## Maximum atomic spin moment, formation energy and density of crystals that contain tellurium

The table below lists the maximum atomic spin moment, formation energy and density of 7 crystals that contain tellurium, all calculated with PBE+D3(BJ) in the unnamed plane-wave code.

| crystal | structure | max. spin moment of an atom (μB) | formation energy (eV/atom) | density (g/cm³) |
|---|---|---|---|---|
| V2TeSeS2 | P3m1 | 0.8 | -0.72 | 5.459 |
| LaVTe2Se2 | P-6m2 | 1.9 | -0.69 | 6.130 |
| ScVTe2Se2 | P-6m2 | 1.0 | -0.69 | 5.948 |
| VWTe2S2 | P3m1 | 0.6 | -0.55 | 7.596 |
| TiVTe4 | P2/m | 1.2 | -0.49 | 6.900 |
| VSnTe4 | P2/m | 1.1 | -0.19 | 6.832 |
| ReTeSe | P-6m2 | 0.4 | 0.07 | 10.084 |

There is a tendency here: where the density is higher, the formation energy is mostly higher as well. One exception is VWTe2S2 compared with VSnTe4. Although the density of VWTe2S2 is higher, at 7.596 g/cm³ against 6.832 g/cm³, its formation energy of -0.55 eV/atom is lower than the -0.19 eV/atom of VSnTe4. The density spans from 5.459 g/cm³ for V2TeSeS2 up to 10.084 g/cm³ for ReTeSe. Whether all of these crystals can be made is not something such calculations reveal. Some of them exist only on paper.